The workflow computed mean nearest-neighbour distance, density and formation energy for 10 crystals of space group P4/nmm. It used rev-vdW-DF2 as the method and CP2K as the program. The results are collected in the following table.

| crystal | mean nearest-neighbour distance (Å) | density (g/cm³) | formation energy (eV/atom) |
|---|---|---|---|
| CsAgCl2 | 2.797 | 4.133 | -1.376 |
| BaGeCl4 | 2.746 | 3.589 | -1.885 |
| Cd2SeS | 2.732 | 6.313 | -0.583 |
| CsLiCl2 | 2.680 | 3.098 | -2.081 |
| BaBiS2F | 2.665 | 5.608 | -1.916 |
| TiPdGe | 2.621 | 7.721 | -0.417 |
| SrBiS2F | 2.595 | 5.398 | -1.944 |
| CaBiS2F | 2.542 | 5.029 | -1.902 |
| BaGeF4 | 2.267 | 4.850 | -3.108 |
| BaGeH4 | 2.150 | 4.302 | -0.156 |

No clear tendency links the density to the mean nearest-neighbour distance in these data.